# Results for films that contain silicon: surface energy and mean nearest-neighbour distance

Here we collect surface energy and mean nearest-neighbour distance of 16 films that contain silicon, each value calculated with PET-OMAD-S+D3(BJ) using UPET 0.3.1.

```
crystal	crystal structure	film	surface energy (J/m²)	mean nearest-neighbour distance (Å)
Si3N4(0001)	P6_3/m	5.9 Å	3.116	1.661
CoSi(001)	P2_13	8.8 Å	3.099	2.263
W2MoSi6(001)	C222	6.6 Å	2.936	2.522
TiSi3C4(11-20)	P3m1	4.7 Å	2.891	1.834
Ru2SiGe(100)	P2_1	9.5 Å	2.849	2.428
CrSi2(0001)	P6_422	8.4 Å	2.800	2.384
WMo2Si6(001)	C222	13.2 Å	2.741	2.488
TiSiC2(11-20)	P3m1	6.4 Å	2.554	1.875
Si2N2O(010)	Cmc2_1	11.1 Å	2.395	1.652
HfSiC2(11-20)	P3m1	5.0 Å	2.212	1.935
ZnSiN2(11-20)	R3m	4.6 Å	1.899	1.739
SnSiO4(010)	Cmmm	9.6 Å	1.744	1.841
HfSiO4(010)	Cmmm	6.5 Å	1.452	1.820
ZrSiO4(001)	I4_1/a	5.3 Å	1.434	1.729
TiSiO4(110)	Imm2	4.9 Å	1.336	1.658
Sr2Ca2SiGe(100)	Pmn2_1	4.9 Å	0.811	2.932
```

Among these crystals, Si3N4(0001) shows the highest surface energy (3.116 J/m²), while Sr2Ca2SiGe(100) shows the lowest (0.811 J/m²). For this set, knowing the mean nearest-neighbour distance tells us little about the surface energy. TiSi3C4(11-20) matches HfSiO4(010) closely in mean nearest-neighbour distance (1.834 Å against 1.820 Å) but not in surface energy, where it has 2.891 J/m² against 1.452 J/m².